Below are 11 point defects in crystals that contain oxygen. For each, gap between filled and empty levels and maximum atomic spin moment were calculated with PBE, using CP2K 2026.2. Before these calculations, the structures had been relaxed with PBEsol.

| crystal | crystal structure | defect | gap between filled and empty levels (eV) | max. spin moment of an atom (μB) |
|---|---|---|---|---|
| SiO2 | P4_2/mnm | N-doped, cell of 24 atoms | 0.9 | 0.9 |
| SiCO4 | P1 | B-doped, cell of 24 atoms | 0.2 | 0.3 |
| Ba4Nb2O9 | P6_3/m | Ba vacancy (site 3 of 3), cell of 29 atoms | 0.1 | 0.3 |
| Y2TaNbO8 | P1 | N-doped, cell of 24 atoms | 0.6 | 0.7 |
| TiSnO4 | F-43m | Ga-doped, cell of 24 atoms | 0.0 | 0.2 |
| PbTiO3 | P4mm | Ga-doped, cell of 30 atoms | 0.5 | 0.7 |
| SiGeN2O | P2_1 | 12.5% S | 0.5 | 0.6 |
| KClO3 | R3m | Ba-doped, cell of 35 atoms | 0.0 | 0.2 |
| CaMgO2 | R-3m | Mg vacancy, cell of 27 atoms | 0.0 | 0.3 |
| Fe2TeSO8F2 | C2 | Mg-doped, cell of 28 atoms | 0.6 | 4.1 |
| BaZrB2O6 | R-3 | V-doped, cell of 40 atoms | 0.4 | 1.1 |

Where the gap between filled and empty levels is larger, the maximum atomic spin moment is mostly larger too. Compare N-doped Y2TaNbO8 and V-doped BaZrB2O6. For N-doped Y2TaNbO8, the gap between filled and empty levels is 0.6 eV, for V-doped BaZrB2O6 it is 0.4 eV. So the gap between filled and empty levels of N-doped Y2TaNbO8 is larger. But the maximum atomic spin moment of N-doped Y2TaNbO8, 0.7 μB, is smaller than that of V-doped BaZrB2O6, 1.1 μB.